# Calculated transverse speed of sound and volume per atom for crystals that contain nitrogen

The table lists the transverse speed of sound and volume per atom of 17 crystals that contain nitrogen, all calculated with PBE in the unnamed code.

| crystal | structure | transverse speed of sound (km/s) | volume per atom (Å³) |
|---|---|---|---|
| YAlGaN3 | Cm | 3.72 | 13.1 |
| W2MoN3 | Cm | 3.43 | 10.3 |
| HfVN2 | Pmmn | 3.73 | 10.2 |
| ScN | rock salt | 6.03 | 11.5 |
| YAlInN3 | P-3m1 | 3.63 | 12.1 |
| Hf2CN | P4/mmm | 3.80 | 12.2 |
| AlIn3N4 | Pm | 3.24 | 14.5 |
| TaN | I4_1md | 4.13 | 10.9 |
| Ga3AlN4 | Pm | 4.51 | 11.5 |
| Hf3Ge3N8 | R-3m | 3.61 | 12.0 |
| ZrN | NiAs type | 4.46 | 12.1 |
| Nb3CN2 | P-6m2 | 4.80 | 11.1 |
| GeSn5N8 | Pm | 2.49 | 16.2 |
| ZrHfN2 | P4/nmm | 3.85 | 11.9 |
| AlIn2N3 | Cm | 3.42 | 14.0 |
| NbN | zinc blende | 2.09 | 13.5 |
| Sr3GaN3 | P6_3/m | 2.87 | 19.5 |

The highest transverse speed of sound belongs to ScN, at 6.03 km/s, and the lowest transverse speed of sound to NbN, at 2.09 km/s. On the whole, the crystals with a larger volume per atom are the ones with a lower transverse speed of sound. Take ZrN and W2MoN3: the volume per atom is larger for ZrN (12.1 Å³ against 10.3 Å³), but the transverse speed of sound is higher (4.46 km/s against 3.43 km/s).